## A comparison of surface energy and mean nearest-neighbour distance across films that contain aluminium

This table summarizes calculated values of surface energy and mean nearest-neighbour distance for 11 films that contain aluminium. Each value comes from PET-OMAD-S, as implemented in UPET.

```
crystal         crystal structure    film  surface energy (J/m²)  mean nearest-neighbour distance (Å)
Al3Pt2(10-10)               P-3m1  10.9 Å                    2.1                                2.484
InAlN2(11-20)                R-3m   7.7 Å                    2.0                                2.045
Al2Pt(110)           antifluorite  10.4 Å                    1.5                                2.507
ZnAl4Cu(100)                 I422   9.1 Å                    1.1                                2.503
LuScAlN3(010)                Imm2   6.8 Å                    1.0                                2.135
Li9Al4(110)                   P-1   4.3 Å                    0.8                                2.764
Al3SbAs2(010)                Imm2  12.5 Å                    0.8                                2.485
GaAlAs2(11-20)                R3m   6.1 Å                    0.7                                2.445
AlIn2Sb2P(010)                 Cm   8.8 Å                    0.5                                2.522
Al2PN(11-20)                 P3m1   6.9 Å                    0.5                                1.966
AlInSbN(11-20)               P3m1   3.9 Å                    0.2                                2.068
```

Of all entries, Li9Al4(110) shows the largest mean nearest-neighbour distance and Al2PN(11-20) the smallest. The mean nearest-neighbour distance does not follow the surface energy in any recognizable way across these crystals.